For this exercise, the distance to the site's neighbours, change in volume per atom and substitution energy of 12 point defects in crystals that contain carbon were calculated with PET-MAD-S 1.6, using UPET 0.3.1, and collected in the table below.

```
crystal	crystal structure	defect	mean distance to neighbours (Å)	change in volume (%)	substitution energy (eV)
Y2H2C	P-3m1	Si-doped, cell of 30 atoms	2.741	4.37	1.0
HfMoCN	P-6	Ru-doped, cell of 36 atoms	2.160	-0.21	2.2
TaC	I4/mmm	N-doped, −1.6% biaxial strain in the (001) plane, cell of 32 atoms	2.292	0.04	-1.0
ZrHfCN	P4/mmm	Pb-doped, cell of 32 atoms	2.474	2.35	6.3
HfTa2C3	Immm	Zr-doped, cell of 30 atoms	2.308	1.15	-0.7
Zr3Ta2C5	R-3m	Na-doped, cell of 30 atoms	2.430	0.13	4.7
Ti2Nb2CN3	I4/mmm	W-doped, cell of 32 atoms	2.150	-0.75	2.3
HfTi2CN2	P3m1	Zr-doped, cell of 24 atoms	2.265	0.36	0.2
Ti6Ga2C	P4/mmm	Ta-doped, cell of 36 atoms	2.862	0.23	0.3
SiSnC2	I-42d	Ga-doped, cell of 32 atoms	2.093	-1.31	-0.4
TiTa2NbC4	R3m	Zr-doped, cell of 32 atoms	2.276	1.62	0.2
TaNbC2	R-3m	Zr-doped, cell of 28 atoms	2.297	0.88	-0.8
```

We found no clear connection between distance to the site's neighbours and substitution energy among these crystals. Taking only the 4 crystals that contain nitrogen, we obtained a mean substitution energy of 2.8 eV, compared with 0.4 eV for all others.